### Films with (11-20) faces compared by electron affinity, ionisation energy and band gap

Here we have 8 films with (11-20) faces, and for each one the electron affinity, ionisation energy and band gap were calculated with PBEsol, using VASP 6.6.1.

\begin{tabular}{lrrrrr}
\hline
crystal & crystal structure & film & electron affinity (eV) & ionisation energy (eV) & band gap (eV) \\
\hline
Y3Al3S2O7(11-20) & – & 8 Å, S at the surface & 4.4 & 7.404 & 3.0 \\
SiC(11-20) & wurtzite & 10.8 Å, H-capped & 2.4 & 5.026 & 2.6 \\
CdTe(11-20) & wurtzite & 6.9 Å & 3.6 & 5.482 & 1.8 \\
SiGe(11-20) & P3m1 & 5.9 Å, H-capped & 3.3 & 4.690 & 1.4 \\
GaInAsN(11-20) & R3m & 3.6 Å & 4.0 & 5.250 & 1.3 \\
B2SbAs(11-20) & R3m & 3.5 Å & 4.2 & 5.141 & 1.0 \\
LiInTe2(11-20) & P3m1 & 11.3 Å & 4.4 & 5.376 & 0.9 \\
ZrSiC2(11-20) & R3m & 8.2 Å & 3.0 & 3.739 & 0.7 \\
\hline
\end{tabular}

If you split the table, the 3 crystals that contain silicon come to a mean electron affinity of 2.9 eV, and the rest to 4.1 eV. The electron affinity and the ionisation energy go the same way on the whole, in that the larger the one, the higher the other, as a rule rather than without fail. The tendency does not hold for every pair. B2SbAs(11-20) has the larger electron affinity (4.2 eV against 3.6 eV for CdTe(11-20)), yet its ionisation energy of 5.141 eV is lower than that of CdTe(11-20), at 5.482 eV.